# Calculated mean nearest-neighbour distance and surface energy of films with (001) faces

We calculated the mean nearest-neighbour distance and surface energy of 15 films with (001) faces using MACE-MPA-0 as implemented in MACE 0.3.16, and the results are collected in the following table.

```
crystal        crystal structure    film  mean nearest-neighbour distance (Å)  surface energy (J/m²)
SrSnO3(001)                 Pnma  11.4 Å                               2.1472                   1.11
CoPd(001)                   C2/m   4.4 Å                               2.4786                   1.67
MgO(001)               rock salt   8.4 Å                               2.1168                   0.74
CoPtSiGe(001)               P2_1  16.5 Å                               2.3684                   0.98
TaAlO4(001)                 C2/m  12.3 Å                               1.8793                   0.77
Fe(001)                      bcc   9.9 Å                               2.4728                   2.50
SiGeO4(001)              P-42_1m  11.2 Å                               1.8193                   2.42
NiPdSi2(001)              P2_1/m  11.7 Å                               2.3233                   1.56
TiTa2C3(001)                Immm   9.4 Å                               2.1564                   3.19
CaSi(001)                   Cmcm   9.7 Å                               2.7325                   0.84
Co4Ni(001)                  C2/m  10.5 Å                               2.4320                   2.71
InP(001)               rock salt  13.7 Å                               2.7206                   0.26
PtIrSi2(001)              P2_1/m   6.1 Å                               2.4158                   1.62
AlNiRu(001)                 Cmcm   5.7 Å                               2.5232                   2.05
Ti2Pd3(001)                 Cmcm   9.1 Å                               2.6232                   1.43
```

No systematic connection between the mean nearest-neighbour distance and the surface energy is apparent in these data. Among the crystals in the table, TiTa2C3(001) has the highest surface energy (3.19 J/m²), whereas InP(001) has the lowest (0.26 J/m²). The mean nearest-neighbour distance of SrSnO3(001) (2.1472 Å) is close to that of TiTa2C3(001) (2.1564 Å), yet the two differ markedly in surface energy, with 1.11 J/m² against 3.19 J/m².